Below are PBEsol+D3(BJ) results for 6 point defects in crystals that contain zinc. The calculations were run in SIESTA and give the maximum atomic spin moment and maximum gap near the Fermi level of each crystal. The geometries used here come from an earlier relaxation with PBE.

| crystal | crystal structure | defect | max. spin moment of an atom (μB) | max. gap near the Fermi level (eV) |
|---|---|---|---|---|
| Mg5ZnO6 | C2/m | Mg vacancy (site 2 of 3), cell of 35 atoms | 0.29 | 3.4 |
| MgZnGe2O6 | R3 | Mg vacancy, cell of 39 atoms | 0.20 | 2.6 |
| MgZn3O4 | Pm | Zn vacancy (site 3 of 3), cell of 31 atoms | 0.30 | 1.5 |
| Mg3Zn2CdO6 | Cm | Zn vacancy (site 1 of 2), cell of 35 atoms | 0.39 | 1.4 |
| MgZnO2 | P3m1 | 11.1% Ag | 0.31 | 1.2 |
| Zn2CdTe3 | P3m1 | Zn vacancy (site 2 of 2), cell of 23 atoms | 0.00 | 0.9 |

Of all crystals listed, the Mg vacancy in Mg5ZnO6 has the largest maximum gap near the Fermi level (3.4 eV). The Zn vacancy in Zn2CdTe3 has the smallest maximum gap near the Fermi level (0.9 eV). The data give no sign of a systematic connection between maximum atomic spin moment and maximum gap near the Fermi level.